## Hydrogen interstitials: maximum shift of a host atom, defect formation energy and density of states near the Fermi level

The maximum shift of a host atom, defect formation energy and density of states near the Fermi level given here for 9 hydrogen interstitials are computed values. They come from PBEsol calculations carried out with the unnamed code.

```
crystal   crystal structure                            defect  max. shift of a host atom (Å)  defect formation energy (eV)  DOS within 0.4 eV of the Fermi level (states/eV per atom)
Ni8Ge                I4/mmm  H interstitial, cell of 28 atoms                          0.035                         -0.24                                                      1.371
WN                 wurtzite  H interstitial, cell of 37 atoms                          0.055                         -0.20                                                      0.601
ThCr2Si2             I4/mmm  H interstitial, cell of 26 atoms                          0.194                          0.07                                                      0.833
Zr3Hf2N5               C2/m  H interstitial, cell of 31 atoms                          0.129                          1.28                                                      0.304
TiCo6Mo               P-6m2  H interstitial, cell of 25 atoms                          0.117                         -0.14                                                      1.014
ZrReSi                P-62m  H interstitial, cell of 28 atoms                          0.068                         -0.10                                                      0.198
Si8Ge5Sn                R3m  H interstitial, cell of 43 atoms                          0.314                          1.05                                                      0.089
SrZn2Sb2              P-3m1  H interstitial, cell of 31 atoms                          0.498                          1.13                                                      0.115
Si4GeC2                 R3m  H interstitial, cell of 43 atoms                          0.100                          0.31                                                      0.188
```

- The defect formation energy of the H interstitial in Zr3Hf2N5 is the highest in this set, at 1.28 eV. At the other end, the H interstitial in Ni8Ge has a defect formation energy of -0.24 eV.
- Crystals with a larger maximum shift of a host atom tend to have a higher defect formation energy. The trend is not strict.
- The trend does not hold for the H interstitial in Si8Ge5Sn and the H interstitial in Zr3Hf2N5. The H interstitial in Si8Ge5Sn has a larger maximum shift of a host atom than the H interstitial in Zr3Hf2N5 (0.314 Å and 0.129 Å). Its defect formation energy of 1.05 eV is still lower than the 1.28 eV of the H interstitial in Zr3Hf2N5.

Only neutral defects are included. Their energies assume that atoms are exchanged with the pure elements.